Listed below are 6 phosphorus-doped crystals that contain tellurium together with their distance to the site's neighbours, substitution energy and change in volume per atom. All values were calculated with r2SCAN+rVV10 using the unnamed plane-wave code.

| crystal | crystal structure | defect | mean distance to neighbours (Å) | substitution energy (eV) | change in volume (%) |
|---|---|---|---|---|---|
| GeSb2Te4 | R3m | P-doped, cell of 28 atoms | 2.6376 | 0.6 | -2.85 |
| SiSnTe | P4/nmm | P-doped, cell of 24 atoms | 2.7125 | 0.9 | -2.13 |
| Bi4Te3 | R-3m | P-doped, cell of 28 atoms | 2.7496 | 0.9 | -1.95 |
| Ge2Sb2Te5 | P-3m1 | P-doped, cell of 36 atoms | 2.6344 | 1.1 | -0.51 |
| WMo3Te5S3 | Cm | P-doped, cell of 24 atoms | 2.3839 | 1.5 | -0.98 |
| W2Mo2TeS7 | P3m1 | P-doped, cell of 36 atoms | 2.4143 | 1.8 | -0.60 |

Crystals with a higher substitution energy tend to have a larger change in volume per atom as well. An exception is found for P-doped WMo3Te5S3 and P-doped Ge2Sb2Te5: the substitution energy of P-doped WMo3Te5S3 is higher (1.5 eV against 1.1 eV), yet its change in volume per atom is smaller (-0.98 % against -0.51 %). The highest substitution energy in the table is found for P-doped W2Mo2TeS7 (1.8 eV), the lowest for P-doped GeSb2Te4 (0.6 eV).